# Films with (11-20) faces: calculated mean nearest-neighbour distance and surface energy

The table lists the mean nearest-neighbour distance and surface energy of 12 films with (11-20) faces, as calculated at the PET-OMat-S level with UPET 0.3.1.

```
crystal            crystal structure    film  mean nearest-neighbour distance (Å)  surface energy (J/m²)
VSiC2(11-20)                    P3m1   4.7 Å                               1.8463                  2.163
MoB2(11-20)                     R-3m   6.0 Å                               1.8857                  2.970
MgGaInO4(11-20)                  R3m   6.7 Å                               1.9690                  1.082
AlGaAsN(11-20)                   R3m   5.3 Å                               2.0393                  0.387
GaP(11-20)                  wurtzite   7.7 Å                               2.3470                  0.657
GaAlP2(11-20)                   P3m1   9.6 Å                               2.3529                  0.736
MgZn3Se2S2(11-20)               P3m1   8.0 Å                               2.3703                  0.303
MgHgS2(11-20)                    R3m   8.3 Å                               2.4418                  0.345
In2SbP(11-20)                   P3m1   8.7 Å                               2.6309                  0.301
MgPbSe2(11-20)                  R-3m   4.1 Å                               2.6472                  0.182
Ca3SeS2(11-20)                 P-6m2   4.0 Å                               2.6810                  0.568
AuSnBi(11-20)                   P3m1  10.5 Å                               2.8506                  0.393
```

The extremes of the mean nearest-neighbour distance are given by AuSnBi(11-20) with 2.8506 Å at the upper end and by VSiC2(11-20) with 1.8463 Å at the lower end. A tendency is observed for the mean nearest-neighbour distance to be smaller where the surface energy is higher. A departure from this tendency is seen for Ca3SeS2(11-20) and MgZn3Se2S2(11-20). Although the surface energy of Ca3SeS2(11-20) (0.568 J/m²) is higher than that of MgZn3Se2S2(11-20) (0.303 J/m²), its mean nearest-neighbour distance is larger, at 2.6810 Å against 2.3703 Å. A further exception is observed for AuSnBi(11-20) and In2SbP(11-20): the surface energy of AuSnBi(11-20) is higher (0.393 J/m² against 0.301 J/m²), but its mean nearest-neighbour distance is larger than that of In2SbP(11-20) (2.8506 Å against 2.6309 Å). For AlGaAsN(11-20) and AuSnBi(11-20), the surface energy is nearly identical (0.387 J/m² and 0.393 J/m²), but the mean nearest-neighbour distance differs markedly (2.0393 Å and 2.8506 Å).